# Calculated minimum optical phonon frequency, elastic constant C11 and elastic constant C33 of crystals that contain yttrium

Here we collect 9 crystals that contain yttrium and their minimum optical phonon frequency, elastic constant C11 and elastic constant C33. Every value was calculated with MACE-MPA-0, using MACE.

<table>
<tr><th>crystal</th><th>min. optical phonon at Γ (cm⁻¹)</th><th>C11 (GPa)</th><th>C33 (GPa)</th></tr>
<tr><td>YGaBi2 (P3m1)</td><td>19.27</td><td>32.6</td><td>64</td></tr>
<tr><td>GdYSi4 (I-4m2)</td><td>75.79</td><td>109.4</td><td>153</td></tr>
<tr><td>La2YSc3O9 (P3m1)</td><td>34.40</td><td>174.9</td><td>160</td></tr>
<tr><td>YScTa2O8 (I-4)</td><td>58.84</td><td>218.8</td><td>200</td></tr>
<tr><td>YScFe2O6 (P-3m1)</td><td>94.63</td><td>222.2</td><td>187</td></tr>
<tr><td>YScIn2O6 (P-3m1)</td><td>-108.36</td><td>229.2</td><td>206</td></tr>
<tr><td>YInO3 (R3c)</td><td>131.35</td><td>244.7</td><td>187</td></tr>
<tr><td>YTaGe2O8 (I-4m2)</td><td>98.10</td><td>309.2</td><td>418</td></tr>
<tr><td>YTaSi2O8 (I-4)</td><td>154.72</td><td>378.3</td><td>254</td></tr>
</table>

Of all crystals in the table, YTaGe2O8 has the highest elastic constant C33 (418 GPa) and YGaBi2 the lowest elastic constant C33 (64 GPa). On the whole, the elastic constant C33 and the elastic constant C11 go up together: a higher elastic constant C33 tends to come with a higher elastic constant C11. YScTa2O8 and YInO3 do not follow this. The elastic constant C33 of YScTa2O8 is higher (200 GPa versus 187 GPa), but its elastic constant C11 of 218.8 GPa is lower than the 244.7 GPa of YInO3. Averaged over the 3 crystals that contain tantalum, the elastic constant C33 is 291 GPa. For the rest it is 160 GPa.

If you see a negative frequency in the phonon table, that is an imaginary mode, and it means the structure is not stable in the form given here.